# Calculated Drude plasma energy and maximum atomic spin moment for crystals that contain iron

For 6 crystals that contain iron, the Drude plasma energy and maximum atomic spin moment were calculated with PBE using GPAW 26.7.0. The values are given below.

```
crystal   structure  Drude plasma energy (eV)  max. spin moment of an atom (μB)
FePd         P4/mmm                      6.40                               2.9
FePt         P4/mmm                      6.51                               2.9
TaFe      CsCl type                      5.52                               1.2
CrFe      CsCl type                      5.36                               1.4
Fe3Pd    Cu3Au type                      6.17                               2.7
NbFe      CsCl type                      5.94                               1.3
```

The lowest Drude plasma energy is obtained for CrFe (5.36 eV) and the highest Drude plasma energy for FePt (6.51 eV). Drude plasma energy and maximum atomic spin moment follow each other loosely: the crystals with a higher Drude plasma energy are mostly those with a larger maximum atomic spin moment. An exception is found for TaFe and CrFe: TaFe has the higher Drude plasma energy of the two (5.52 eV against 5.36 eV), yet its maximum atomic spin moment is smaller (1.2 μB against 1.4 μB).